**Calculated elastic constant C44, formation energy and elastic constant C13 of crystals of four elements**

For 7 crystals of four elements, the elastic constant C44, formation energy and elastic constant C13 below were calculated with PET-OMat-S using UPET 0.3.1.

| crystal | C44 (GPa) | formation energy (eV/atom) | C13 (GPa) |
|---|---|---|---|
| ZnCd4Te4Se (R3m) | 12.60 | -0.4814 | 23.62 |
| Zn4Be4SeS7 (P3m1) | 34.04 | -0.8568 | 40.19 |
| Mn2NiPdSb2 (R3m) | 40.95 | -0.2353 | 75.13 |
| Si3GeSn2C4 (P3m1) | 77.52 | 0.4630 | 67.36 |
| ZrHfNi2Sn2 (R3m) | 81.23 | -0.6586 | 77.48 |
| TiCoNiSi6 (P3m1) | 87.31 | -0.3741 | 78.94 |
| AlNiCuW (P4mm) | 141.07 | -0.1337 | 156.07 |

As a rule, the elastic constant C44 is higher where the elastic constant C13 is higher. The tendency fails for Mn2NiPdSb2 compared with Si3GeSn2C4: elastic constant C13 75.13 GPa against 67.36 GPa, yet elastic constant C44 40.95 GPa against 77.52 GPa, so its elastic constant C44 is lower despite its higher elastic constant C13. The highest elastic constant C44 belongs to AlNiCuW (141.07 GPa), the lowest elastic constant C44 to ZnCd4Te4Se (12.60 GPa).